The electron affinity, band gap and ionisation energy of the 11 films that contain silicon in the following table are calculated values, obtained with PBEsol as implemented in VASP 6.6.1.

```
crystal          crystal structure                               film  electron affinity (eV)  band gap (eV)  ionisation energy (eV)
SrCaSi(001)                   Pnma                              9.0 Å                    2.23          0.275                     2.5
SrAl2Si2(11-20)              P-3m1                              8.4 Å                    3.29          0.375                     3.7
TiSiC2(11-20)                 P3m1                              9.7 Å                    3.36          0.954                     4.3
Si4SbN3O2(110)                   –             9 Å, Sb at the surface                    4.32          0.658                     5.0
Si4C(11-20)                    R3m                              3.5 Å                    4.49          0.538                     5.0
SiO2(0001)                  P3_121                              7.3 Å                    4.92          3.580                     8.5
Si3SnCl(100)                     –  13 Å, H-capped, Cl at the surface                    5.12          0.672                     5.8
Si3Sn(100)                    Pmma                    4.0 Å, H-capped                    3.23          1.806                     5.0
CaAl2Si2(11-20)              P-3m1                              8.3 Å                    3.58          0.340                     3.9
Si3SnF(100)                      –   13 Å, H-capped, F at the surface                    6.06          0.629                     6.7
Si2Ge(11-20)                  P3m1                    5.9 Å, H-capped                    3.32          1.412                     4.7
```

The electron affinity and the ionisation energy tend to rise together: where the electron affinity is larger, the ionisation energy is mostly higher too. This is not without exceptions. CaAl2Si2(11-20), whose electron affinity of 3.58 eV is larger than that of Si3Sn(100) (3.23 eV), has an ionisation energy of 3.9 eV, which is lower than the 5.0 eV of Si3Sn(100). The ionisation energy is highest for SiO2(0001), at 8.5 eV, and lowest for SrCaSi(001), at 2.5 eV.